# Elastic constant C11, maximum zone-centre phonon frequency without LO shift, Poisson's ratio and formation energy of crystals of space group P3m1

I ran PET-MAD-S 1.6+D3(BJ) calculations in UPET on 15 crystals of space group P3m1 to get their elastic constant C11, maximum zone-centre phonon frequency without LO shift, Poisson's ratio and formation energy. The table gives the results.

| crystal | C11 (GPa) | max. phonon at Γ, no LO shift (cm⁻¹) | Poisson's ratio | formation energy (eV/atom) |
|---|---|---|---|---|
| AlTlAsP | 105 | 376.8 | 0.3080 | -0.202 |
| Hg3SeS2 | 70 | 278.1 | 0.3951 | -0.255 |
| Ga2InSbAs2 | 94 | 254.9 | 0.2729 | -0.272 |
| Ga3SbAsP | 119 | 348.0 | 0.2480 | -0.337 |
| Al2InP2N | 131 | 559.4 | 0.3183 | -0.390 |
| Sn4Se3S5 | 119 | 354.4 | 0.2613 | -0.530 |
| Zn2PBr | 101 | 371.9 | 0.3040 | -0.545 |
| In2TeSe | 61 | 219.2 | 0.2644 | -0.547 |
| Mg3SbP | 89 | 311.9 | 0.3703 | -0.609 |
| Ga3InSe4 | 90 | 297.7 | 0.2570 | -0.666 |
| In4Se3S | 72 | 273.1 | 0.2806 | -0.688 |
| Al4TeSe2S | 93 | 452.4 | 0.2496 | -0.737 |
| Ga3InS4 | 108 | 352.3 | 0.2609 | -0.800 |
| Al4Se3S | 104 | 449.4 | 0.2598 | -0.864 |
| MgZnSe2 | 85 | 301.8 | 0.3274 | -1.141 |

The maximum zone-centre phonon frequency without LO shift ranges from 219.2 cm⁻¹ for In2TeSe to 559.4 cm⁻¹ for Al2InP2N. As a rule, a higher elastic constant C11 goes with a higher maximum zone-centre phonon frequency without LO shift in this table. An exception I find is Ga3SbAsP, whose elastic constant C11 (119 GPa) is higher than that of Al4TeSe2S (93 GPa) while its maximum zone-centre phonon frequency without LO shift (348.0 cm⁻¹) is lower than that of Al4TeSe2S (452.4 cm⁻¹). Averaged over the 4 crystals that contain aluminium, the maximum zone-centre phonon frequency without LO shift is 459.5 cm⁻¹. For the rest it is 305.8 cm⁻¹. Ga2InSbAs2 and Al4TeSe2S have nearly the same elastic constant C11 (94 GPa and 93 GPa), but clearly different values of maximum zone-centre phonon frequency without LO shift: 254.9 cm⁻¹ and 452.4 cm⁻¹.